Values of surface energy and work function are given for 6 films that contain silicon. They were obtained from r2SCAN calculations run in VASP 6.6.1.

| crystal | crystal structure | film | surface energy (J/m²) | work function (eV) |
|---|---|---|---|---|
| SrSi2(001) | P4_132 | 4.9 Å | 0.9 | 3.305 |
| SrPt2Si(11-20) | P6_222 | 4.1 Å | 1.2 | 3.053 |
| NbSiC2(11-20) | R3m | 8.0 Å | 1.8 | 4.004 |
| Sc2Pt3Si2(010) | Pbam | 13.0 Å | 1.9 | 3.648 |
| NiIrSi2(100) | Pmn2_1 | 3.4 Å | 2.0 | 4.601 |
| NiRuSi2(100) | Pmn2_1 | 9.0 Å | 2.2 | 4.699 |

A larger work function mostly goes with a higher surface energy in these crystals. A deviation: SrSi2(001) has work function 3.305 eV and surface energy 0.9 J/m², while SrPt2Si(11-20) has work function 3.053 eV and surface energy 1.2 J/m². Although the work function of SrSi2(001) is larger, its surface energy is lower.